Volumes per atom for crystals that contain oxygen

This table holds volumes per atom of 10 crystals that contain oxygen. None of it is measured. I calculated everything with PET-OMat-S+D3(BJ) in UPET 0.3.1. The mean atomic mass follows from the formula alone.

```
crystal             mean atomic mass (u)  volume per atom (Å³)
Be3B2O6 (P4_2/mnm)                  13.2                   7.0
Li3PO4 (Pnma)                       14.5                   9.7
CaTiO3 (P4mm)                       27.2                  11.9
GeO2 (P6_222)                       34.9                  16.6
Cd2As2O7 (C2/m)                     44.2                  14.1
Ta3NbO10 (Cm)                       56.8                  14.1
TiSnPb2O6 (I4/m)                    67.7                  13.0
BaPbO3 (Imma)                       78.5                  16.1
LaZnSbO (P4/nmm)                    85.5                  20.6
NdIO (P4/nmm)                       95.7                  25.0
```

The volume per atom is largest for NdIO, with 25.0 Å³, and smallest for Be3B2O6, with 7.0 Å³. A larger volume per atom tends to go with a higher mean atomic mass, though not in every case. One exception: GeO2 has a larger volume per atom than TiSnPb2O6, 16.6 Å³ against 13.0 Å³, but its mean atomic mass is lower, 34.9 u against 67.7 u.